Table of gap between filled and empty levels and distance to the site's neighbours for hydrogen-doped crystals

Below are gap between filled and empty levels and distance to the site's neighbours of 9 hydrogen-doped crystals. All values were calculated in the unnamed code with r2SCAN+D3(BJ).

```
crystal    crystal structure                     defect  gap between filled and empty levels (eV)  mean distance to neighbours (Å)
SiO2                    C2/c  H-doped, cell of 36 atoms                                      2.23                             1.77
GeO2                  P3_121  H-doped, cell of 27 atoms                                      1.07                             1.81
SrSiO3      cubic perovskite  H-doped, cell of 40 atoms                                      0.98                             1.95
LiF                rock salt  H-doped, cell of 54 atoms                                      8.32                             1.98
In2Si2O7               Fd-3m  H-doped, cell of 44 atoms                                      0.00                             2.00
Li2O            antifluorite  H-doped, cell of 48 atoms                                      0.00                             2.08
Sr2ZrHfO6               I4/m  H-doped, cell of 30 atoms                                      0.00                             2.13
NaLiNb2O6                 R3  H-doped, cell of 40 atoms                                      0.00                             2.17
HfO2                  Pca2_1  H-doped, cell of 24 atoms                                      0.54                             2.21
```

The distance to the site's neighbours ranges from 1.77 Å for H-doped SiO2 to 2.21 Å for H-doped HfO2. Where the distance to the site's neighbours is larger, the gap between filled and empty levels is mostly smaller. The trend does not hold for H-doped HfO2 and H-doped In2Si2O7. H-doped HfO2 has the larger distance to the site's neighbours, 2.21 Å against 2.00 Å, but its gap between filled and empty levels is larger, 0.54 eV against 0.00 eV. The tendency fails for H-doped LiF and H-doped GeO2 too: although the distance to the site's neighbours of H-doped LiF (1.98 Å) is larger than that of H-doped GeO2 (1.81 Å), its gap between filled and empty levels (8.32 eV) is larger than that of H-doped GeO2 (1.07 eV). The 3 crystals that contain silicon have a mean distance to the site's neighbours of 1.91 Å, the others one of 2.06 Å.